The table lists the band gap and electron affinity of 8 films that contain carbon, calculated with PBE in CP2K. Before the calculations, each structure was relaxed using r2SCAN.

\begin{tabular}{lrrrr}
\hline
crystal & crystal structure & film & band gap (eV) & electron affinity (eV) \\
\hline
Na2PdC2(11-20) & P-3m1 & 6.7 Å & 0.5 & 3.4 \\
Rb2PtC2(11-20) & P-3m1 & 5.5 Å & 0.6 & 0.6 \\
Ag2CO3(001) & P2\_1/m & 14.8 Å & 0.8 & 5.5 \\
Rb2PdC2(11-20) & P-3m1 & 5.3 Å & 0.9 & 0.6 \\
MgC2(001) & I4/mmm & 11.2 Å & 2.4 & 4.5 \\
KSrCO3F(11-20) & P-6m2 & 13.1 Å & 3.6 & 1.8 \\
BaCSNCl(010) & P2\_1/m & 7.0 Å & 3.8 & 1.6 \\
KCSN(010) & Pbcm & 13.1 Å & 4.2 & 1.8 \\
\hline
\end{tabular}

The band gap does not follow the electron affinity in any clear way here. The band gap is largest for KCSN(010), at 4.2 eV, and smallest for Na2PdC2(11-20), at 0.5 eV.